# Crystals that contain phosphorus: mean nearest-neighbour distance and density

For 8 crystals that contain phosphorus, the mean nearest-neighbour distance and density were calculated with GFN1-xTB in tblite 0.8.0 and are given in the table. The mean atomic mass column follows directly from each formula.

| crystal | mean atomic mass (u) | mean nearest-neighbour distance (Å) | density (g/cm³) |
|---|---|---|---|
| In6SbAsP4 (C222) | 84.12 | 2.606 | 5.003 |
| GaInAsP (Cm) | 72.61 | 2.460 | 4.947 |
| Ga5SbAs3P (Cm) | 72.61 | 2.488 | 4.903 |
| AlGa4SbP4 (Cm) | 55.15 | 2.435 | 3.940 |
| Al6Ga4In2As3P9 (P1) | 48.91 | 2.410 | 3.603 |
| AlGa3P4 (P-43m) | 45.01 | 2.411 | 3.365 |
| Al3InP4 (Cm) | 39.96 | 2.424 | 2.921 |
| Al3BP4 (Amm2) | 26.96 | 2.241 | 2.339 |

- As a rule, a higher mean atomic mass goes with a larger mean nearest-neighbour distance, though not in every case.
- Compare Al6Ga4In2As3P9 with Al3InP4: mean atomic mass 48.91 u against 39.96 u, mean nearest-neighbour distance 2.410 Å against 2.424 Å. The mean atomic mass of Al6Ga4In2As3P9 is higher, yet its mean nearest-neighbour distance is smaller.
- Of all entries, In6SbAsP4 has the largest mean nearest-neighbour distance, at 2.606 Å, and Al3BP4 the smallest, at 2.241 Å.